### Density of states near the Fermi level and Fermi velocity of elemental crystals

We calculate the density of states near the Fermi level and Fermi velocity of 9 elemental crystals with revPBE, using FLEUR, and collect the results in the table below. Before these calculations, the crystal structures are relaxed with PBEsol.

| crystal | DOS within 0.2 eV of the Fermi level (states/eV per atom) | mean Fermi velocity (×10⁵ m/s) |
|---|---|---|
| Ag (fcc) | 0.26 | 14.28 |
| Au (fcc) | 0.28 | 13.55 |
| Pd (fcc) | 2.12 | 2.93 |
| Pd (bcc) | 1.24 | 4.89 |
| Ba (bcc) | 1.24 | 4.04 |
| Ta (bcc) | 1.30 | 6.11 |
| W (bcc) | 0.44 | 8.24 |
| Co (bcc) | 1.40 | 3.42 |
| In (bcc) | 0.47 | 15.02 |

In has the highest Fermi velocity in the table (15.02 ×10⁵ m/s), and Pd (fcc) has the lowest Fermi velocity (2.93 ×10⁵ m/s). A higher density of states near the Fermi level largely goes together with a lower Fermi velocity, though not for every pair of crystals. Compared with Au, In has a higher density of states near the Fermi level (0.47 states/eV per atom against 0.28 states/eV per atom) but a higher Fermi velocity (15.02 ×10⁵ m/s against 13.55 ×10⁵ m/s), contrary to the trend.